Data for sheets that contain hafnium: calculated layer spacing and work function

The following data cover 13 sheets that contain hafnium. For each, the table gives the layer spacing and work function, calculated with PBE+D3(BJ) in GPAW.

| crystal | form | layer spacing (Å) | work function (eV) |
|---|---|---|---|
| HfTe2 | 4 layers | 6.5991 | 4.76 |
| ZrHfTe2Se2 | 2 layers | 6.4517 | 4.91 |
| Hf3Te2Se3S | 2 layers | 6.3742 | 4.92 |
| Hf3SnSe8 | 2 layers | 6.1443 | 5.72 |
| HfTaSe4 | 3 layers | 6.0947 | 4.85 |
| Hf3TaSe7S | 2 layers | 6.0763 | 4.99 |
| ZrHfTiSe6 | 2 layers | 6.0180 | 5.33 |
| Zr2HfVSe8 | 2 layers | 6.0123 | 5.47 |
| HfTaSe2S2 | 2 layers | 5.9803 | 4.96 |
| ZrHfTaS6 | 2 layers | 5.7757 | 5.27 |
| HfNb3S8 | 2 layers | 5.7665 | 5.40 |
| HfNbS4 | 3 layers | 5.7467 | 5.40 |
| HfVS4 | 2 layers | 5.6194 | 5.86 |

Of the crystals listed, HfVS4 has the largest work function, at 5.86 eV, and HfTe2 has the smallest work function, at 4.76 eV. The layer spacing and the work function tend to run in opposite directions here. Where the layer spacing is larger, the work function is mostly smaller. Hf3SnSe8 and HfTaSe2S2 show an exception. The layer spacing is larger for Hf3SnSe8 (6.1443 Å, against 5.9803 Å for HfTaSe2S2), yet the work function of Hf3SnSe8 is larger: 5.72 eV against 4.96 eV. Averaged over the 3 crystals that contain tellurium, the work function is 4.86 eV, compared with 5.33 eV for the rest.